# Surface energy and mean nearest-neighbour distance across films that contain lanthanum

Calculations with MACE-MPA-0 in MACE supplied the surface energy and mean nearest-neighbour distance for the 9 films that contain lanthanum listed here.

```
crystal	crystal structure	film	surface energy (J/m²)	mean nearest-neighbour distance (Å)
LaC2(100)	I4/mmm	3.9 Å	1.1	1.737
SrLaGaO4(100)	I4mm	7.7 Å	0.9	2.108
LaZnPO(100)	P4/nmm	12.0 Å	0.9	2.364
LaNi2Ge2(100)	I4/mmm	4.2 Å	1.1	2.444
LaFeSi(100)	P4/nmm	12.1 Å	1.2	2.479
LaClO(100)	P4/nmm	6.1 Å	0.8	2.550
LaPd2Sb2(100)	P4/nmm	7.0 Å	0.7	2.777
LaAs(001)	rock salt	6.1 Å	0.6	2.975
LaSe(001)	rock salt	15.3 Å	0.5	2.988
```

Among these crystals, LaFeSi(100) has the highest surface energy, at 1.2 J/m², and LaSe(001) the lowest, at 0.5 J/m². A higher surface energy usually goes along with a smaller mean nearest-neighbour distance, although the pattern is not strict. The tendency does not hold everywhere. For LaFeSi(100), the surface energy is 1.2 J/m², above the 0.9 J/m² of SrLaGaO4(100), but the mean nearest-neighbour distance of LaFeSi(100), 2.479 Å, is larger than that of SrLaGaO4(100), 2.108 Å.